Work function and density of states near the Fermi level of films with (10-11) faces

For 14 films with (10-11) faces, work function and density of states near the Fermi level were calculated with PBE using Quantum ESPRESSO 7.5 and are tabulated below.

```json
[
  {"crystal": "InSb(10-11)", "crystal structure": "–", "film": "12 Å, Sb at the surface", "work function (eV)": 4.498, "DOS within 0.2 eV of the Fermi level (states/eV per atom)": 0.5},
  {"crystal": "Mg5Zn(10-11)", "crystal structure": "–", "film": "11 Å, Zn at the surface", "work function (eV)": 3.753, "DOS within 0.2 eV of the Fermi level (states/eV per atom)": 0.5},
  {"crystal": "Pt3Te4(10-11)", "crystal structure": "R-3m", "film": "10.3 Å", "work function (eV)": 4.836, "DOS within 0.2 eV of the Fermi level (states/eV per atom)": 0.5},
  {"crystal": "LaAl2Pb2(10-11)", "crystal structure": "P-3m1", "film": "7.3 Å", "work function (eV)": 3.929, "DOS within 0.2 eV of the Fermi level (states/eV per atom)": 0.5},
  {"crystal": "Ni3S2(10-11)", "crystal structure": "–", "film": "8 Å, Ni at the surface", "work function (eV)": 4.625, "DOS within 0.2 eV of the Fermi level (states/eV per atom)": 0.6},
  {"crystal": "Mg2Ni7S6(10-11)", "crystal structure": "–", "film": "12 Å, Mg at the surface", "work function (eV)": 4.384, "DOS within 0.2 eV of the Fermi level (states/eV per atom)": 0.6},
  {"crystal": "LaGa2(10-11)", "crystal structure": "–", "film": "9 Å, Ga at the surface", "work function (eV)": 3.741, "DOS within 0.2 eV of the Fermi level (states/eV per atom)": 0.7},
  {"crystal": "Re(10-11)", "crystal structure": "P6_3/mmc", "film": "8.7 Å", "work function (eV)": 4.809, "DOS within 0.2 eV of the Fermi level (states/eV per atom)": 0.8},
  {"crystal": "VNi2S2(10-11)", "crystal structure": "–", "film": "8 Å, V at the surface", "work function (eV)": 3.748, "DOS within 0.2 eV of the Fermi level (states/eV per atom)": 0.8},
  {"crystal": "YZr3(10-11)", "crystal structure": "–", "film": "10 Å, Y at the surface", "work function (eV)": 3.381, "DOS within 0.2 eV of the Fermi level (states/eV per atom)": 1.3},
  {"crystal": "IrRu(10-11)", "crystal structure": "R-3m", "film": "9.4 Å", "work function (eV)": 5.097, "DOS within 0.2 eV of the Fermi level (states/eV per atom)": 1.3},
  {"crystal": "Zr3Hf(10-11)", "crystal structure": "–", "film": "10 Å, Hf at the surface", "work function (eV)": 3.895, "DOS within 0.2 eV of the Fermi level (states/eV per atom)": 1.4},
  {"crystal": "Zr(10-11)", "crystal structure": "hcp", "film": "9.9 Å", "work function (eV)": 3.836, "DOS within 0.2 eV of the Fermi level (states/eV per atom)": 1.5},
  {"crystal": "Rh(10-11)", "crystal structure": "hcp", "film": "4.2 Å", "work function (eV)": 5.014, "DOS within 0.2 eV of the Fermi level (states/eV per atom)": 2.2}
]
```

The work function ranges from 3.381 eV for YZr3(10-11) to 5.097 eV for IrRu(10-11). These entries show no clear dependence of the density of states near the Fermi level on the work function. For the 3 crystals that contain zirconium, the work function averages 3.704 eV. The remaining crystals average 4.403 eV.